## Crystals that contain tin: elastic constant C13 and elastic constant C11

Elastic constant C13 and elastic constant C11 of 20 crystals that contain tin, from PET-MAD-S 1.6 calculations in UPET 0.3.1.

```
crystal      structure  C13 (GPa)  C11 (GPa)
ZrSi3GeSnN8        R3m        112      442.6
Si4GeSnC2         P3m1         55      180.5
Al3Pd4Sn            R3        104      214.5
HfSnC2           P-4m2        117      256.0
Ge3Sn3P2N6         P-6         42      136.2
Ru4GeSn3            R3         90      227.5
Si4GeSn           P3m1         38      132.9
CuAgSn            R-3m         51      130.4
CdSnSb2          I-42d         34       59.2
MgSn3C4N8         R-3m         55       85.6
Ge3Sn            P-4m2         39       96.6
SnP              P-3m1         29       65.0
NaSnSb          P6_3mc         20       57.7
CuAuSnSb          P3m1         57      122.2
Li4InCuSn2        R-3m          7       91.8
ZrSnS4           P-4m2         42       73.6
CsSnI2Br        P4/mmm          7       39.3
Si6GeSn3           R3m         35      118.6
BeSnP2           I-42d         51      120.2
SnPbAs2          P-6m2         18       52.7
```

Where elastic constant C11 is higher, elastic constant C13 is mostly higher as well. An exception is Si4GeSn: its elastic constant C11 is higher than that of MgSn3C4N8 (132.9 GPa against 85.6 GPa), yet its elastic constant C13 is lower (38 GPa against 55 GPa). Crystals that contain carbon (3 of them) average 76 GPa in elastic constant C13, against 46 GPa for the others.